Calculations with LDA in GPAW 26.7.0 gave the density and mean nearest-neighbour distance of 12 crystals that contain titanium. The table shows the results. The mean atomic mass is set by the formula of each crystal. The calculations do not affect it.

```
crystal         structure  density (g/cm³)  mean atomic mass (u)  mean nearest-neighbour distance (Å)
TiZnIr2           Heusler            15.27                124.42                                2.600
Ti3Nb3SiGe2         P-62m             7.09                 66.18                                2.560
TiSn4SeS9            P3m1             4.67                 59.35                                2.530
TiPdGe       half-Heusler             7.60                 75.64                                2.525
TiNbCu4             F-43m             8.54                 65.83                                2.522
TiTaSi4              Amm2             6.74                 56.86                                2.486
Ti3TaCo12            R-3m             9.88                 64.48                                2.472
Sr2TiSnO6            P4mm             5.93                 43.78                                2.077
Hf3TiO8             P-43m             9.54                 59.28                                1.977
ZrTiO4               Cmmm             5.02                 33.85                                1.969
HfTiO4                 Pc             7.69                 48.39                                1.898
TiSiC2              P-6m2             3.79                 24.99                                1.898
```

Crystals with a larger mean nearest-neighbour distance mostly have a higher mean atomic mass as well. An exception is TiSn4SeS9. Its mean nearest-neighbour distance of 2.530 Å is larger than the 2.522 Å of TiNbCu4. Its mean atomic mass of 59.35 u is lower than the 65.83 u of TiNbCu4.